## Density of states near the Fermi level and formation energy for a set of crystals of space group Pmmn

Calculated values of the density of states near the Fermi level and formation energy follow for 9 crystals of space group Pmmn. The method is PBEsol, and the program is CP2K.

| crystal | DOS within 0.2 eV of the Fermi level (states/eV per atom) | formation energy (eV/atom) |
|---|---|---|
| MnCo | 1.5 | 0.06 |
| Cu3Ge | 0.3 | -0.01 |
| NbNi2Ge | 0.9 | -0.32 |
| TiNi2Ge | 0.5 | -0.53 |
| ZnCuO2 | 0.7 | -0.84 |
| CuAg2Sn | 0.3 | 0.05 |
| Ni3Sb | 0.7 | -0.04 |
| RuB2 | 0.2 | -0.33 |
| Cu3Sn | 0.3 | 0.05 |

The highest formation energy belongs to MnCo (0.06 eV/atom), the lowest formation energy to ZnCuO2 (-0.84 eV/atom). No clear connection between the formation energy and the density of states near the Fermi level can be seen here.